**Crystals of space group Amm2: net spin moment per atom and density of states near the Fermi level**

The net spin moment per atom and density of states near the Fermi level tabulated here were calculated for 10 crystals of space group Amm2. The calculations used PBEsol and were run in VASP.

| crystal | net moment per atom (μB) | DOS within 0.2 eV of the Fermi level (states/eV per atom) |
|---|---|---|
| Fe3NiPdPt | 1.61 | 0.6 |
| FeCoNi | 1.56 | 0.9 |
| Co5Ru | 1.12 | 1.2 |
| Co5PtSi3 | 0.43 | 1.0 |
| V3Mn3Sn2 | 0.36 | 0.9 |
| Co2CuAg3Sn2 | 0.31 | 0.8 |
| Co3Ir3W2 | 0.15 | 0.7 |
| ZrRuPb2O6 | 0.14 | 0.4 |
| NbMoO5 | 0.08 | 0.3 |
| InCuSn2O6 | 0.02 | 0.3 |

Splitting the table, the 3 entries that contain oxygen average 0.3 states/eV per atom in density of states near the Fermi level, compared with 0.9 states/eV per atom for the others. There is a general tendency for the density of states near the Fermi level to be higher where the net spin moment per atom is larger, although the pattern is not strict. An exception is Fe3NiPdPt compared with V3Mn3Sn2: although the net spin moment per atom of Fe3NiPdPt is larger (1.61 μB against 0.36 μB), its density of states near the Fermi level is lower (0.6 states/eV per atom against 0.9 states/eV per atom).

These results do not establish that all the crystals listed can be made, and some of them exist only on paper.